Minimum direct gap and effective hole mass for a set of crystals of three elements

The minimum direct gap and effective hole mass in the following table were computed in VASP 6.6.1 with PBEsol+D3(BJ), for 15 crystals of three elements.

```
crystal            minimum direct gap (eV)  hole mass (mₑ)
Al2TeSe (R3m)                         1.16           0.271
Al4As3P (Amm2)                        1.24           0.264
LiAlSe2 (R3m)                         0.89           0.617
Al4SbAs3 (P-43m)                      0.61           0.208
Mg5TeSe4 (I-4m2)                      2.08           0.688
Ge2N2O (Imm2)                         3.00           1.458
GaAlSb2 (Pmn2_1)                      0.47           0.145
In2SeS (R3m)                          0.49           0.153
Cd5TeSe4 (I-4m2)                      0.43           0.137
Si2PbC3 (Imm2)                        0.65           0.843
AlGa2As3 (P6_3mc)                     0.88           0.158
AlGa2P3 (P6_3mc)                      1.62           0.309
GaAlSb2 (P-4m2)                       0.61           0.113
Mg2AsN3 (Cmc2_1)                      2.86           1.266
LiBeP (P4/nmm)                        1.56           0.345
```

The smallest effective hole mass belongs to GaAlSb2 (P-4m2), at 0.113 mₑ. The largest belongs to Ge2N2O, at 1.458 mₑ. As a rule, a larger effective hole mass goes with a larger minimum direct gap in this table, with some exceptions. This does not hold for Si2PbC3 and Al4As3P. Although Si2PbC3 has a larger effective hole mass, 0.843 mₑ against 0.264 mₑ, its minimum direct gap of 0.65 eV is smaller than the 1.24 eV of Al4As3P. If you separate the 8 crystals that contain aluminium from the others, the mean effective hole mass comes to 0.261 mₑ for them and 0.699 mₑ for the rest.